Computed Fermi velocity and Young's modulus for a set of crystals that contain copper

With the unnamed code, the Fermi velocity and Young's modulus were computed at the PBEsol level for 9 crystals that contain copper, which are collected in the following table.

| crystal | structure | mean Fermi velocity (×10⁵ m/s) | Young's modulus (GPa) |
|---|---|---|---|
| ZrCuN2 | P3m1 | 2.481 | 190.1 |
| TiAlCoCu | P4mm | 2.971 | 186.6 |
| CoCuRhMo | I-4m2 | 3.025 | 249.8 |
| AlCuRu2 | Heusler | 3.629 | 264.9 |
| CuO | rock salt | 4.774 | 116.6 |
| Al2CuRh | C2/m | 6.992 | 158.1 |
| Cu2AgPt | P4mm | 8.007 | 136.8 |
| In2CuAg | Pmm2 | 9.657 | 43.4 |
| In2CuAu | P-3m1 | 9.931 | 51.3 |

At the upper end of the range of Young's modulus lies AlCuRu2 with 264.9 GPa. At the lower end lies In2CuAg with 43.4 GPa. For most crystals in the table, a higher Fermi velocity is accompanied by a lower Young's modulus. One deviation is found for AlCuRu2 and ZrCuN2. The Fermi velocity is 3.629 ×10⁵ m/s for AlCuRu2 and 2.481 ×10⁵ m/s for ZrCuN2, while the Young's modulus is 264.9 GPa and 190.1 GPa, so the Young's modulus of AlCuRu2 is higher despite its higher Fermi velocity. Of the crystals listed, 3 contain aluminium. Their mean Young's modulus is 203.2 GPa, against 131.3 GPa for the remaining entries.